**Calculated substitution energy and maximum gap near the Fermi level for point defects in crystals that contain germanium**

Calculated substitution energy and maximum gap near the Fermi level are given for 8 point defects in crystals that contain germanium. The calculations were done with r2SCAN in VASP.

```
crystal,crystal structure,defect,substitution energy (eV),max. gap near the Fermi level (eV)
Si5Ge7,C2,"As-doped, cell of 36 atoms",0.71,0.744
SiGe5N8,R-3m,"Al-doped, cell of 28 atoms",-1.05,2.701
Si3GeSn2N8,Pm,"In-doped, cell of 28 atoms",1.58,2.490
Mg2Ge,antifluorite,"Li-doped, cell of 48 atoms",-0.02,0.455
Sc2Ge2Te4Se,Cm,"Pb-doped, cell of 36 atoms",2.71,0.766
Ge2SnTe2Se,Cm,"Au-doped, cell of 24 atoms",0.30,0.571
GeSn2Se5S,–,"Bi-doped, sheet, cell of 27 atoms",1.14,0.797
ZnGeAs2,I-42d,"Si-doped, cell of 40 atoms",-0.19,0.690
```

Of all entries, the substitution energy of Pb-doped Sc2Ge2Te4Se is highest (2.71 eV). That of Al-doped SiGe5N8 is lowest (-1.05 eV). In this table, no clear relation is seen between maximum gap near the Fermi level and substitution energy. The crystals that contain selenium number 3. A mean substitution energy of 1.38 eV is found for them, against 0.21 eV for the rest.